## Crystals that contain arsenic: minimum optical phonon frequency, Poisson's ratio and estimated Vickers hardness

Below are 17 crystals that contain arsenic with their minimum optical phonon frequency, Poisson's ratio and estimated Vickers hardness, each calculated with PET-OMat-S using UPET 0.3.1.

```
crystal       structure  min. optical phonon at Γ (cm⁻¹)  Poisson's ratio  estimated Vickers hardness (GPa)
GaIn2AsN2          P3m1                            28.64            0.326                                 5
In8Sb3As5          Pmm2                            31.76            0.286                                 3
AlB3As4           P-43m                           143.30            0.210                                11
Al3Sb2As          I-4m2                            63.71            0.256                                 5
GaInBAs3           Imm2                            57.92            0.268                                 6
AlIn6Sb2As5          Cm                            35.57            0.275                                 4
Al4AsP3            P3m1                            68.33            0.259                                 7
Ga2In2Sb3As         R3m                            28.12            0.270                                 3
Ga3In4Sb4As3         Cm                            38.50            0.264                                 4
Ga4SbAs2P           R3m                            41.20            0.238                                 5
Al4In4Sb5As3       Pmm2                            30.03            0.274                                 4
Al2InSbAs2         Imm2                            53.11            0.278                                 4
Ga2InSb2As         Imm2                            52.47            0.258                                 4
GaIn5As6             Cm                            41.70            0.273                                 4
Al2SbAs             R3m                            57.79            0.260                                 5
Al3Ga3As2N4        Pmm2                            67.63            0.287                                 9
GaB2Sb2As          P3m1                            55.25            0.298                                 5
```

The minimum optical phonon frequency tends to be higher where the estimated Vickers hardness is higher. GaIn2AsN2 runs against this: its estimated Vickers hardness is higher than that of Al2InSbAs2 (5 GPa against 4 GPa), but its minimum optical phonon frequency is lower (28.64 cm⁻¹ against 53.11 cm⁻¹). These results do not establish that each crystal can be made, and some of them exist only on paper.